## Calculated band gap and mean nearest-neighbour distance of single layers

Scope: 10 single layers. Quantities: band gap and mean nearest-neighbour distance. Method: PBE, run in CP2K 2026.2.

```
crystal   band gap (eV)  mean nearest-neighbour distance (Å)
Ta4SeO              0.0                                 2.51
ZrTaSe4             0.0                                 2.63
Ta2PdS6             0.0                                 2.42
GeSnPbS4            0.0                                 2.64
NbW2SeS5            0.0                                 2.44
TaS2                0.0                                 2.48
HfSe3               0.4                                 2.56
TiS2                0.7                                 2.43
Pt2SeS3             1.6                                 2.42
YCl3                5.0                                 2.65
```

For these crystals, the mean nearest-neighbour distance is not a useful indicator of the band gap.